**Computed maximum gap near the Fermi level and distance to the site's neighbours of point defects in crystals that contain zinc**

The table lists the maximum gap near the Fermi level and distance to the site's neighbours of 14 point defects in crystals that contain zinc, which we calculate with PBE in VASP 6.6.1.

| crystal | crystal structure | defect | max. gap near the Fermi level (eV) | mean distance to neighbours (Å) |
|---|---|---|---|---|
| MgZnO2 | R-3m | 25% Au, −1.5% biaxial strain in the (0001) plane | 0.34 | 2.315 |
| ZnO | zinc blende | In-doped, cell of 32 atoms | 0.39 | 2.112 |
| ZnCdSnO4 | Pmma | Bi-doped, cell of 28 atoms | 0.72 | 2.270 |
| InGaZnO4 | R3m | Sb-doped, cell of 28 atoms | 0.79 | 2.208 |
| Zn2GeSnO6 | R3 | Sb-doped, cell of 40 atoms | 0.83 | 2.033 |
| MgZn3O4 | Pm | 12.5% N | 0.85 | 1.981 |
| MgZn4O5 | R3m | 6.25% Al | 0.89 | 1.820 |
| ZnSnO3 | R32 | Cl-doped, cell of 40 atoms | 0.91 | 2.529 |
| MgZn3Cd2O6 | C2 | 25% Sb | 0.95 | 2.161 |
| Zn2CdSeS2 | Cm | 12.5% P | 0.96 | 2.411 |
| MgZn5O6 | P31m | Al-doped, cell of 36 atoms | 1.11 | 1.815 |
| ZnCd2S3 | P3m1 | Mg-doped, cell of 24 atoms | 1.32 | 2.454 |
| ZnAlInO4 | R3m | Ge-doped, cell of 28 atoms | 1.35 | 1.922 |
| Zn5SeS4 | R3m | Al-doped, cell of 30 atoms | 1.47 | 2.352 |

In this table the maximum gap near the Fermi level and the distance to the site's neighbours show no clear relation. For the 3 crystals that contain sulfur, the mean distance to the site's neighbours is 2.406 Å, compared with 2.106 Å for the rest.